## Crystals of space group P4/nmm that contain oxygen: density and volume per atom

For 15 crystals of space group P4/nmm that contain oxygen we calculated the density and volume per atom with PBEsol, using VASP 6.6.1, and the results are collected in the following table.

```
crystal    density (g/cm³)  volume per atom (Å³)
CeHfO4                8.99                11.781
KSrHfBiO6             7.15                14.177
LaZnSbO               6.88                20.638
YFeAsO                6.57                14.893
NdInSO                6.51                19.574
SmClO                 6.50                17.177
NdClO                 6.19                17.486
KTiBiO4               6.19                13.801
TaPO5                 5.82                11.897
ReMoO6                5.81                13.500
KCeTiO4               5.04                13.691
CsLaMoO5              5.00                18.584
NaLaMoO5              4.45                15.746
NbPO5                 4.01                12.046
VPO5                  3.26                11.787
```

CeHfO4 has the highest density here, 8.99 g/cm³, while VPO5 has the lowest density, 3.26 g/cm³. For these crystals, the density and the volume per atom seem to vary independently of each other. Dividing the mean atomic mass, in u, by the volume per atom, in Å³, and multiplying by 1.6605 gives the density in g/cm³.